### Formation energy and volume per atom of crystals that contain titanium from calculation

For 8 crystals that contain titanium, the following table gives the formation energy and volume per atom. These values come from calculations with SevenNet-l3i5, carried out in SevenNet 0.13.0. Mean atomic mass is included for comparison, but it comes from the formula and not from the calculations.

```
crystal,mean atomic mass (u),formation energy (eV/atom),volume per atom (Å³)
Ti3NbSi4 (Pmmm),43.61,-0.4846,15.16
Ti7NiSi8 (Pm),38.65,-0.7036,14.59
HfTiN2 (C2/m),63.59,-1.6824,10.79
Ti2SnO6 (C222),34.49,-2.4469,21.57
LaTi2SbO6 (Cm),45.24,-2.6052,12.97
SrZrTiSnO6 (F-43m),44.14,-2.6970,13.46
TiTaO4 (P-4m2),48.80,-2.7390,10.46
HfTi3O8 (P3m1),37.51,-3.0862,26.04
```

If we order the crystals by volume per atom, we see that those with a larger volume per atom mostly have a lower mean atomic mass, though not in every case. Compare Ti3NbSi4 with Ti7NiSi8: Ti3NbSi4 has the larger volume per atom, 15.16 Å³ against 14.59 Å³, while its mean atomic mass of 43.61 u is higher than the 38.65 u of Ti7NiSi8. The volume per atom ranges from 10.46 Å³ for TiTaO4 up to 26.04 Å³ for HfTi3O8, so these two crystals mark the smallest and the largest volume per atom in the table.